### Table of substitution energy, distance to the site's neighbours and density of states near the Fermi level, point defects in crystals that contain aluminium

We calculated substitution energy, distance to the site's neighbours and density of states near the Fermi level for 8 point defects in crystals that contain aluminium. The runs used LDA in VASP 6.6.1. Results are in the table.

<table>
<tr><th>crystal</th><th>crystal structure</th><th>defect</th><th>substitution energy (eV)</th><th>mean distance to neighbours (Å)</th><th>DOS within 0.4 eV of the Fermi level (states/eV per atom)</th></tr>
<tr><td>Al10WMo</td><td>P312</td><td>Sn-doped, cell of 36 atoms</td><td>0.96</td><td>2.82</td><td>0.199</td></tr>
<tr><td>SrAlAg2Sb</td><td>I4mm</td><td>Na-doped, cell of 25 atoms</td><td>1.88</td><td>3.50</td><td>0.300</td></tr>
<tr><td>Al5Cu2</td><td>P-1</td><td>Ga-doped, cell of 35 atoms</td><td>0.17</td><td>2.71</td><td>0.321</td></tr>
<tr><td>Al6CuAg</td><td>P4/mmm</td><td>Zn-doped, cell of 32 atoms</td><td>0.15</td><td>2.80</td><td>0.353</td></tr>
<tr><td>Al3Rh2Ir</td><td>Cmmm</td><td>Sn-doped, cell of 24 atoms</td><td>2.34</td><td>2.63</td><td>0.365</td></tr>
<tr><td>AlCu</td><td>R-3m</td><td>Fe-doped, cell of 32 atoms</td><td>−0.02</td><td>2.62</td><td>0.370</td></tr>
<tr><td>AlNi</td><td>CsCl type</td><td>In-doped, cell of 32 atoms</td><td>1.49</td><td>2.55</td><td>0.402</td></tr>
<tr><td>Al10CoMo</td><td>R-3</td><td>Ga-doped, cell of 48 atoms</td><td>1.67</td><td>2.79</td><td>0.467</td></tr>
</table>

Sorting by distance to the site's neighbours roughly reverses the order by density of states near the Fermi level. A larger distance to the site's neighbours mostly means a lower density of states near the Fermi level. An exception: Ga-doped Al10CoMo has a larger distance to the site's neighbours than Sn-doped Al3Rh2Ir (2.79 Å, 2.63 Å), but a higher density of states near the Fermi level (0.467 states/eV per atom, 0.365 states/eV per atom). The distance to the site's neighbours of Na-doped SrAlAg2Sb is the largest in the set (3.50 Å). The distance to the site's neighbours of In-doped AlNi is the smallest (2.55 Å).